### Band gap, electron affinity and ionisation energy of films with (10-11) faces

Below you'll find band gap, electron affinity and ionisation energy of 14 films with (10-11) faces, as calculated with HSE06@PBE in GPAW 26.7.0. The crystal structures had been relaxed with PBEsol before these calculations.

```
crystal,crystal structure,film,band gap (eV),electron affinity (eV),ionisation energy (eV)
La2O3(10-11),P-3m1,11.8 Å,2.164,0.98,3.14
Li2SnN2(10-11),P-3m1,5.0 Å,2.123,1.82,3.94
Li2ZrN2(10-11),P-3m1,7.5 Å,2.171,1.93,4.10
SrCd2As2(10-11),P-3m1,3.4 Å,1.382,2.86,4.24
CaCd2Sb2(10-11),P-3m1,7.1 Å,1.399,3.37,4.77
Si(10-11),P6_3/mmc,"10.3 Å, H-capped",1.518,3.46,4.98
C(10-11),R-3,"4.0 Å, H-capped",4.488,0.85,5.34
Y2TeO6(10-11),R-3,14.7 Å,4.731,2.60,7.33
NaNbO3(10-11),R-3,17.7 Å,5.818,1.89,7.71
GaInO3(10-11),R-3,8.6 Å,2.747,5.04,7.79
SrSb2O6(10-11),P-31m,14.0 Å,3.950,4.24,8.19
AlGaO3(10-11),R-3,12.1 Å,4.541,3.89,8.43
Ga2O3(10-11),R-3c,6.2 Å,4.446,4.70,9.15
Al2O3(10-11),R-3c,5.9 Å,6.870,2.69,9.56
```

Crystals with a higher ionisation energy mostly have a larger band gap as well, though not in every case. Not every crystal follows the trend. For Ga2O3(10-11) the ionisation energy is 9.15 eV, higher than the 7.71 eV of NaNbO3(10-11), and still its band gap (4.446 eV) is smaller than that of NaNbO3(10-11) (5.818 eV). Take NaNbO3(10-11) and GaInO3(10-11): almost equal in ionisation energy, at 7.71 eV and 7.79 eV, but clearly apart in band gap, at 5.818 eV and 2.747 eV. Al2O3(10-11) has the highest ionisation energy here (9.56 eV), and La2O3(10-11) the lowest (3.14 eV). Averaged over the 8 crystals that contain oxygen, the ionisation energy is 7.66 eV, compared with 4.56 eV for the rest.